## Computed formation energy and volume per atom of crystals that contain hafnium

Calculated with MACE-MPA-0+D3(BJ) in MACE, the formation energy and volume per atom of 21 crystals that contain hafnium are collected in the table below. The column for mean atomic mass is derived from the formula alone.

```
crystal             formation energy (eV/atom)  volume per atom (Å³)  mean atomic mass (u)
ZrHf2SiO8 (I-4m2)                       −3.343                 12.14                    50
Ce3HfO8 (C2/m)                          −3.667                 12.69                    61
Hf2SiSnO8 (Pm)                          −2.983                 11.30                    53
SrMgHfTiO6 (F-43m)                      −3.124                 12.55                    43
ZrHfCl8 (P2)                            −2.041                 28.09                    55
ZrHfTi2S8 (Pmm2)                        −1.397                 21.40                    52
HfSn4S10 (C2/m)                         −0.767                 22.12                    65
ZrHf2TiO8 (I-42m)                       −3.581                 11.02                    52
HfPt2Se6 (C2/m)                         −0.673                 22.39                   116
Sr2HfTiO6 (P4/mbm)                      −3.511                 12.82                    50
Hf3TiO8 (P-43m)                         −3.633                 10.71                    59
ZrHf4S10 (C2/m)                         −1.689                 21.66                    75
HfSn2S6 (C2/m)                          −0.909                 22.02                    68
HfO2 (I4_1/amd)                         −3.757                 14.05                    70
ZrHfO4 (I4_1/amd)                       −3.636                 10.99                    56
Hf3SnO8 (P3m1)                          −2.888                 30.16                    65
HfSi2O6 (C2)                            −3.138                 15.40                    37
HfSnPb2O6 (Amm2)                        −2.210                 14.14                    81
ZrHfO4 (Pmmn)                           −3.660                 11.30                    56
ZrHf5N6O3 (Cm)                          −2.327                 11.80                    74
Sr2HfTiO6 (P4/m)                        −3.498                 12.86                    50
```

Of all entries, Hf3SnO8 has the largest volume per atom, at 30.16 Å³, and Hf3TiO8 the smallest, at 10.71 Å³. Where the volume per atom is larger, the formation energy tends to be higher too. Against the tendency, HfO2 has a larger volume per atom than Hf2SiSnO8 (14.05 Å³ against 11.30 Å³) and still a formation energy that is lower, −3.757 eV/atom against −2.983 eV/atom. Similarly, the volume per atom of Hf3SnO8 (30.16 Å³) is larger than that of ZrHfTi2S8 (21.40 Å³), and yet the formation energy of Hf3SnO8, −2.888 eV/atom, is lower than the −1.397 eV/atom of ZrHfTi2S8.